The table lists the maximum atomic spin moment and gap between filled and empty levels of 7 point defects in crystals that contain nitrogen, calculated with r2SCAN+D3(BJ)-ATM in the unnamed code. The calculations start from structures previously relaxed with r2SCAN.

| crystal | crystal structure | defect | max. spin moment of an atom (μB) | gap between filled and empty levels (eV) |
|---|---|---|---|---|
| ZnGeN2 | Pna2_1 | Au-doped, cell of 32 atoms | 0.3 | 0.3 |
| Ta3NbN4O4 | Cm | Ta interstitial, cell of 37 atoms | 0.2 | 0.3 |
| ZnN6 | C2 | Cl interstitial, cell of 29 atoms | 0.1 | 0.3 |
| SiGe5N8 | I-4 | N interstitial, cell of 29 atoms | 0.2 | 0.8 |
| ScInN2 | Pmn2_1 | C-doped, cell of 32 atoms | 0.5 | 1.0 |
| Li2PNO2 | Cmc2_1 | N vacancy, cell of 47 atoms | 0.1 | 1.1 |
| NaNO3 | R-3c | N interstitial, cell of 31 atoms | 0.2 | 1.3 |

The maximum atomic spin moment and the gap between filled and empty levels show no clear relation in this set.